### Table of band gaps for crystals of space group P3m1

The table below lists the band gaps of 12 crystals of space group P3m1, as I calculated them with PBEsol+D3 in PySCF. The structures used here were relaxed beforehand with PBEsol. No calculation was needed for the mean atomic mass, since the formula fixes it.

| crystal | band gap (eV) | mean atomic mass (u) |
|---|---|---|
| Al6AsP5 | 1.15 | 32.64 |
| GaAlP2 | 1.40 | 39.66 |
| Al2GaAs2P | 1.25 | 50.75 |
| AlInP2 | 1.39 | 50.94 |
| K3Br2Cl | 4.32 | 52.09 |
| AlSbP2 | 0.00 | 52.67 |
| Zn3SeS2 | 1.29 | 56.54 |
| Zn4TeSe2S | 0.27 | 72.39 |
| Zn3TeSeS | 0.28 | 72.46 |
| Cd2TeS | 0.00 | 96.12 |
| Cd3HgSe4 | 0.00 | 106.71 |
| Cd3HgTe4 | 0.21 | 131.03 |

I would point to K3Br2Cl and AlSbP2, whose mean atomic mass is 52.09 u and 52.67 u, nearly the same, while the band gap is 4.32 eV for K3Br2Cl and 0.00 eV for AlSbP2. Crystals with a higher mean atomic mass mostly have a smaller band gap. The tendency does not hold for K3Br2Cl and Al6AsP5. The mean atomic mass of K3Br2Cl is higher (52.09 u against 32.64 u), but its band gap (4.32 eV) is larger than that of Al6AsP5 (1.15 eV). Separating out the 3 crystals that contain cadmium gives a mean band gap of 0.07 eV for them and 1.26 eV for the rest.